Computed formation energy and minimum optical phonon frequency across crystals of space group I-4m2

Calculations with PBE in GPAW 26.7.0 give the formation energy and minimum optical phonon frequency of 16 crystals of space group I-4m2, collected in the table below.

```
crystal      formation energy (eV/atom)  min. optical phonon at Γ (cm⁻¹)
Sc2GeS4                         −1.3756                            −37.6
AlGa2SbAs2                      −0.3060                             58.0
Ti3Pt3SiGe2                     −0.8777                             88.3
Al3AsP2                         −0.5789                            106.5
Al2InAs2N                       −0.3150                             57.5
RbMg2AsS                        −0.8009                             46.8
AlGa2As3                        −0.3894                             72.0
Al3As2N                         −0.4651                             84.1
Al2GaAsP2                       −0.5036                             94.5
Al2TlP3                         −0.3396                             65.2
AlIn2Sb3                        −0.1324                             39.5
RbCd2AsS                        −0.4868                             21.7
Cd2HgTe2Se                      −0.4167                             24.6
In2TlP3                         −0.1116                             47.1
Al2GaSb2As                      −0.2484                             57.1
RbZn2AsS                        −0.5079                             34.8
```

Looking at formation energy alone, In2TlP3 leads with −0.1116 eV/atom, and Sc2GeS4 trails with −1.3756 eV/atom. In this table, formation energy and minimum optical phonon frequency show no clear relation to each other.

With a formation energy of −0.5036 eV/atom against −0.5079 eV/atom, Al2GaAsP2 and RbZn2AsS are close in that respect. Their minimum optical phonon frequencies are not, at 94.5 cm⁻¹ and 34.8 cm⁻¹. Among the 4 crystals that contain sulfur, the mean formation energy is −0.7928 eV/atom. For all the others it is −0.3904 eV/atom. Any negative entry among these phonon frequencies should be read as an imaginary frequency. Its presence tells us that the crystal, arranged this way, is not stable.